Calculated minimum direct gap and formation energy of crystals of space group I-4

For 7 crystals of space group I-4, the minimum direct gap and formation energy were calculated with HSE06 using VASP 6.6.1, and the results are collected in the table below. The column for the mean atomic mass is derived from the formula of each crystal rather than from the calculations.

```
crystal      minimum direct gap (eV)  mean atomic mass (u)  formation energy (eV/atom)
ZnCuAgSiTe4                     1.00                 96.91                       -0.28
Zn2InPN4                        3.29                 41.57                       -0.37
InAg2BS4                        2.44                 58.70                       -0.43
CdCu2GeSe4                      1.02                 78.50                       -0.46
InCu2BS4                        2.53                 47.62                       -0.52
Zn2GaPN4                        4.46                 35.94                       -0.56
Zn2AlPN4                        5.03                 30.59                       -0.81
```

The largest minimum direct gap in the table belongs to Zn2AlPN4, at 5.03 eV, while the smallest is that of ZnCuAgSiTe4, at 1.00 eV. When the crystals are sorted by minimum direct gap, their order is exactly the reverse of that obtained by sorting by mean atomic mass.